# A table of computed formation energy and density of states near the Fermi level for crystals that contain phosphorus

Using PBE in Quantum ESPRESSO, we computed the formation energy and density of states near the Fermi level of 12 crystals that contain phosphorus. The table summarizes these results. The mean atomic mass follows from the composition. It is not an output of the calculations.

```
crystal,formation energy (eV/atom),mean atomic mass (u),DOS within 0.2 eV of the Fermi level (states/eV per atom)
MgRuP2 (R3m),-0.115,47,0.87
MgNiPCl (I-4m2),-0.453,37,0.75
KNi2PBr (I4mm),-0.485,53,0.72
ZnNiPCl (I-4m2),-0.183,48,0.57
TiCrP (P-62m),-0.967,44,0.55
InP (rock salt),-0.001,73,0.55
Ru2SbP (Pmn2_1),-0.247,89,0.55
TaNbP2 (Pmc2_1),-0.253,84,0.42
Ca3Hg3As2P (P-6),-0.597,100,0.38
MgCuPBr (Pmm2),-0.443,50,0.30
Sr2ZrP4C (C2/m),-0.120,50,0.29
AlGa3PN3 (P3m1),-0.374,39,0.06
```

The formation energy reaches its maximum of -0.001 eV/atom for InP. Its minimum, -0.967 eV/atom, belongs to TiCrP. In this set, the mean atomic mass does not follow the formation energy in any clear way. Such calculations leave open whether each of these crystals can be made. Some are so far known only on paper.